Table of formation energy and volume per atom for crystals that contain magnesium

The table lists the formation energy and volume per atom of 9 crystals that contain magnesium, calculated with PET-OMAD-S+D3(BJ) in UPET. Unlike the other columns, the mean atomic mass comes from the formula alone and was not calculated.

```json
[
  {"crystal": "MgCu2SnSe4 (I-42m)", "formation energy (eV/atom)": -0.43, "mean atomic mass (u)": 73, "volume per atom (Å³)": 22.8},
  {"crystal": "Mg3Te2S (P3m1)", "formation energy (eV/atom)": -0.95, "mean atomic mass (u)": 60, "volume per atom (Å³)": 28.3},
  {"crystal": "Mg3CdSe3S (R3m)", "formation energy (eV/atom)": -1.07, "mean atomic mass (u)": 57, "volume per atom (Å³)": 24.9},
  {"crystal": "MgSe (wurtzite)", "formation energy (eV/atom)": -1.18, "mean atomic mass (u)": 52, "volume per atom (Å³)": 25.3},
  {"crystal": "MgSe (rock salt)", "formation energy (eV/atom)": -1.30, "mean atomic mass (u)": 52, "volume per atom (Å³)": 19.4},
  {"crystal": "Mg2SeS (Ima2)", "formation energy (eV/atom)": -1.33, "mean atomic mass (u)": 40, "volume per atom (Å³)": 23.5},
  {"crystal": "Mg2SeS (P-4m2)", "formation energy (eV/atom)": -1.33, "mean atomic mass (u)": 40, "volume per atom (Å³)": 23.5},
  {"crystal": "MgS (P4_2/mnm)", "formation energy (eV/atom)": -1.47, "mean atomic mass (u)": 28, "volume per atom (Å³)": 22.7},
  {"crystal": "Mg2ZnCl6 (C2/m)", "formation energy (eV/atom)": -1.74, "mean atomic mass (u)": 36, "volume per atom (Å³)": 20.6}
]
```

The mean atomic mass mostly follows the formation energy: crystals with a higher formation energy generally show a higher mean atomic mass. The trend does not hold for MgS and Mg2ZnCl6. Although MgS has the higher formation energy, -1.47 eV/atom compared with -1.74 eV/atom, its mean atomic mass of 28 u is lower than that of Mg2ZnCl6, 36 u. No crystal in the table has a formation energy above that of MgCu2SnSe4, which is -0.43 eV/atom, and none has one below that of Mg2ZnCl6, which is -1.74 eV/atom.